## Computed elastic constant C44 and shear modulus of crystals of space group P6_3/mmc

For 10 crystals of space group P6_3/mmc, the table gives the elastic constant C44 and shear modulus. These values come from calculations with MACE-MPA-0, carried out in MACE.

```json
[
  {"crystal": "VMo3N4", "C44 (GPa)": 172, "shear modulus (GPa)": 172.8},
  {"crystal": "NbNi3", "C44 (GPa)": 89, "shear modulus (GPa)": 95.9},
  {"crystal": "TiC", "C44 (GPa)": 146, "shear modulus (GPa)": 95.2},
  {"crystal": "W2GeC", "C44 (GPa)": 87, "shear modulus (GPa)": 82.0},
  {"crystal": "Hf2InN", "C44 (GPa)": 86, "shear modulus (GPa)": 78.9},
  {"crystal": "Sr3BAsO3", "C44 (GPa)": 33, "shear modulus (GPa)": 39.7},
  {"crystal": "Li9Si4", "C44 (GPa)": 20, "shear modulus (GPa)": 27.9},
  {"crystal": "LiYO2", "C44 (GPa)": 2, "shear modulus (GPa)": 23.0},
  {"crystal": "BaAgBi", "C44 (GPa)": 19, "shear modulus (GPa)": 19.6},
  {"crystal": "Sn", "C44 (GPa)": 17, "shear modulus (GPa)": 16.0}
]
```

If we compare the shear modulus with the elastic constant C44, we find that the two rise together for the most part. One exception is NbNi3 compared with TiC. Although the shear modulus of NbNi3 is higher, at 95.9 GPa against 95.2 GPa, its elastic constant C44 of 89 GPa is lower than the 146 GPa of TiC. The highest shear modulus in the table belongs to VMo3N4, at 172.8 GPa, and the lowest to Sn, at 16.0 GPa.